## Calculated volume per atom and density for crystals that contain sulfur

Below are 14 crystals that contain sulfur. For each, the table gives volume per atom and density, calculated with PET-MAD-S 1.6 in UPET 0.3.1.

| crystal | volume per atom (Å³) | density (g/cm³) |
|---|---|---|
| ZnBeS2 (R3m) | 16.98 | 3.39 |
| CuS (P4_2/mmc) | 17.66 | 4.49 |
| ThSO (P4/nmm) | 17.71 | 8.75 |
| IrCS4 (P2_1/c) | 18.09 | 5.09 |
| TaVS5 (P-1) | 19.05 | 4.88 |
| MgZn4S5 (I-4) | 20.16 | 3.67 |
| Zn4CdSe4S (Imm2) | 23.18 | 5.17 |
| Ga2Ag2Se3S (C2) | 23.85 | 5.43 |
| Mg4Se3S (Cm) | 25.43 | 2.99 |
| Cd4HgS5 (P3m1) | 25.51 | 5.28 |
| Mg3CdTeSeS2 (Pmm2) | 26.65 | 3.55 |
| Pb4SeS3 (R-3m) | 27.45 | 7.59 |
| Sn2Pb2TeSeS2 (Pmm2) | 29.73 | 6.44 |
| ScSbTe2S (Cm) | 30.17 | 5.00 |

Compare volume per atom with density. No clear pattern emerges in this table. The density of a crystal follows from two numbers. One is the mean atomic mass in u. The other is the volume per atom in Å³. Their ratio, times 1.6605, is the density in g/cm³.